**Manganese-doped crystals that contain sulfur compared by maximum atomic spin moment and maximum gap near the Fermi level**

This table covers 8 manganese-doped crystals that contain sulfur. For each, it gives the maximum atomic spin moment and maximum gap near the Fermi level, calculated with PBE in VASP 6.6.1.

| crystal | crystal structure | defect | max. spin moment of an atom (μB) | max. gap near the Fermi level (eV) |
|---|---|---|---|---|
| Mg2ZnCdS4 | I-42m | Mn-doped, +1.2% biaxial strain in the (001) plane, cell of 32 atoms | 4.2 | 1.6 |
| MgCdS2 | P3m1 | Mn-doped, cell of 36 atoms | 4.2 | 1.5 |
| ZnCd2S3 | P3m1 | Mn-doped, cell of 24 atoms | 4.3 | 1.0 |
| CdS | wurtzite | Mn-doped, cell of 36 atoms | 4.2 | 0.8 |
| CuAgS | Cmcm | Mn-doped, +1.5% biaxial strain in the (001) plane, cell of 24 atoms | 3.7 | 0.3 |
| FeS2 | Pa-3 | Mn-doped, cell of 24 atoms | 1.1 | 0.3 |
| Cd3SeS2 | P3m1 | Mn-doped, cell of 36 atoms | 4.2 | 0.3 |
| Rh2S3 | R-3c | Mn-doped, cell of 30 atoms | 2.2 | 0.3 |

- On average, the maximum gap near the Fermi level is 1.0 eV for the 5 crystals that contain cadmium. For the rest, it is 0.3 eV.
- The maximum gap near the Fermi level largely follows the maximum atomic spin moment. Crystals with a larger maximum atomic spin moment mostly show a larger maximum gap near the Fermi level.
- An exception is Mn-doped ZnCd2S3. Its maximum atomic spin moment of 4.3 μB is larger than the 4.2 μB of Mn-doped Mg2ZnCdS4. Its maximum gap near the Fermi level of 1.0 eV is smaller than the 1.6 eV of Mn-doped Mg2ZnCdS4.